## A comparison of mean nearest-neighbour distance, band gap and density among crystals of three elements

The following table summarises calculated mean nearest-neighbour distance, band gap and density for 9 crystals of three elements, obtained with CAM-B3LYP in VASP. Of the quantities in the table, the mean atomic mass is the one that follows from the formula rather than from a calculation.

```
crystal   structure  mean nearest-neighbour distance (Å)  band gap (eV)  density (g/cm³)  mean atomic mass (u)
In4BiSb3      P-43m                                2.835           1.69             6.08                 129.2
Hg3PbS4       P-43m                                2.622           3.52             6.82                 117.2
HgPbS2        P-4m2                                2.666           3.71             6.31                 118.0
AlAuSe2       I-42d                                2.462           3.76             6.46                  95.5
LiInSe2        R-3m                                2.767           4.31             5.38                  69.9
KGdTe2         R-3m                                3.244           4.44             5.10                 112.9
KLuTe2         R-3m                                3.180           4.80             5.58                 117.3
LiInS2         R-3m                                2.638           5.47             4.12                  46.5
LiInO2         R-3m                                2.197           7.19             5.88                  38.4
```

The band gap ranges from 1.69 eV for In4BiSb3 to 7.19 eV for LiInO2. In these crystals, a larger band gap generally goes along with a lower mean atomic mass. The trend does not hold for every pair. For KLuTe2 the band gap is 4.80 eV, larger than the 3.76 eV of AlAuSe2, but the mean atomic mass of KLuTe2 is 117.3 u, which is higher than the 95.5 u found for AlAuSe2.